The effective electron mass, band gap and effective hole mass below are computed values. We got them with PW91 in GPAW 26.7.0, for 8 crystals that contain silver. Before these runs, the structures had already been relaxed, using PBE.

| crystal | electron mass (mₑ) | band gap (eV) | hole mass (mₑ) |
|---|---|---|---|
| CuAg3Br4 (P-43m) | 0.2 | 0.5 | 0.6 |
| RbAgS (I4/mmm) | 0.5 | 1.7 | 1.4 |
| RbAgSe (I4/mmm) | 0.4 | 1.5 | 1.1 |
| Cu3AgBr4 (P-43m) | 0.1 | 0.4 | 0.5 |
| Ag4SeS (Amm2) | 0.3 | 0.7 | 0.4 |
| LiAg3Br2Cl2 (P4mm) | 0.3 | 0.8 | 0.6 |
| CuAgBr2 (P3m1) | 0.1 | 0.4 | 0.5 |
| AgHgAsS3 (Cc) | 0.6 | 1.2 | 1.1 |

Put the band gap next to the effective electron mass. Mostly, when one goes up, so does the other. But look at RbAgS and AgHgAsS3. RbAgS has the larger band gap, 1.7 eV against 1.2 eV. Yet its effective electron mass is smaller: 0.5 mₑ against 0.6 mₑ. Now group them. Crystals that contain copper: 3 of them, mean effective electron mass 0.1 mₑ. All the others: mean effective electron mass 0.4 mₑ.